VASP 6.6.1 calculations at the r2SCAN level supplied the distance to the site's neighbours and density of states near the Fermi level of the 7 fluorine-doped crystals that contain oxygen collected here.

```
crystal    crystal structure                     defect  mean distance to neighbours (Å)  DOS within 0.4 eV of the Fermi level (states/eV per atom)
RhO2                P4_2/mnm  F-doped, cell of 24 atoms                            2.066                                                      0.544
IrO2                    Pa-3  F-doped, cell of 24 atoms                            2.088                                                      0.600
TiNbIr2O8               Cmmm  F-doped, cell of 24 atoms                            2.109                                                      0.216
BaReO3      cubic perovskite  F-doped, cell of 40 atoms                            2.165                                                      0.548
SrPd3O4                Pm-3n  F-doped, cell of 32 atoms                            2.177                                                      0.204
HfTiW2O8                Cmmm  F-doped, cell of 24 atoms                            2.324                                                      0.310
CdO                rock salt  F-doped, cell of 32 atoms                            2.450                                                      0.036
```

Where the distance to the site's neighbours is larger, the density of states near the Fermi level is usually lower. The rule does not hold for every pair. F-doped IrO2 has a larger distance to the site's neighbours than F-doped RhO2 (2.088 Å against 2.066 Å), yet a higher density of states near the Fermi level (0.600 states/eV per atom against 0.544 states/eV per atom). A close match in distance to the site's neighbours does not guarantee one in density of states near the Fermi level. F-doped BaReO3 (2.165 Å) and F-doped SrPd3O4 (2.177 Å) show this, with densities of states near the Fermi level of 0.548 states/eV per atom and 0.204 states/eV per atom. The largest distance to the site's neighbours in the table belongs to F-doped CdO, at 2.450 Å, and the smallest distance to the site's neighbours to F-doped RhO2, at 2.066 Å.